Calculated formation energy, density and mean nearest-neighbour distance of crystals that contain calcium

The table lists the formation energy, density and mean nearest-neighbour distance of 17 crystals that contain calcium, which we calculate with MACE-MPA-0 in MACE.

| crystal | structure | formation energy (eV/atom) | density (g/cm³) | mean nearest-neighbour distance (Å) |
|---|---|---|---|---|
| BaCaAl7Ga | P2 | −0.226 | 3.229 | 2.810 |
| Ca3Al2Si2 | Immm | −0.439 | 2.244 | 2.779 |
| SrCaSn | Pnma | −0.681 | 3.938 | 3.286 |
| CaPd2P2 | I4/mmm | −0.850 | 6.139 | 2.496 |
| BaCa2As2 | Cmc2_1 | −1.140 | 3.886 | 3.025 |
| Ca2MgTe3 | Cc | −1.236 | 3.267 | 2.909 |
| Ca2Zn2S3O | Pmm2 | −1.422 | 3.670 | 2.433 |
| CaTiS3 | I4/mcm | −1.468 | 2.983 | 2.509 |
| CaCu2O3 | Pmmn | −1.501 | 4.652 | 1.945 |
| CaBiO3 | P2_1/c | −2.007 | 6.643 | 2.207 |
| CaMgGe4O10 | P1 | −2.146 | 4.689 | 1.844 |
| CaZnO2 | Cmmm | −2.224 | 3.636 | 2.070 |
| CaSO3 | Pnma | −2.286 | 2.793 | 1.720 |
| CaMgC2O6 | R-3 | −2.343 | 2.777 | 1.490 |
| Ca2HfPbO6 | P4/mmm | −2.494 | 6.443 | 2.232 |
| Sr3CaHf2Sn2O12 | P-4 | −2.964 | 6.649 | 2.173 |
| BaCaTi2O6 | P4mm | −3.226 | 4.755 | 2.038 |

BaCaAl7Ga has the highest formation energy in the table (−0.226 eV/atom), and BaCaTi2O6 has the lowest formation energy (−3.226 eV/atom). Crystals with a larger mean nearest-neighbour distance tend to have a higher formation energy as well, although the trend is not strict. Compared with CaCu2O3, Ca2HfPbO6 has a larger mean nearest-neighbour distance (2.232 Å against 1.945 Å) but a lower formation energy (−2.494 eV/atom against −1.501 eV/atom), contrary to the trend. For the 10 crystals that contain oxygen, we find a mean formation energy of −2.261 eV/atom. The remaining crystals average −0.863 eV/atom.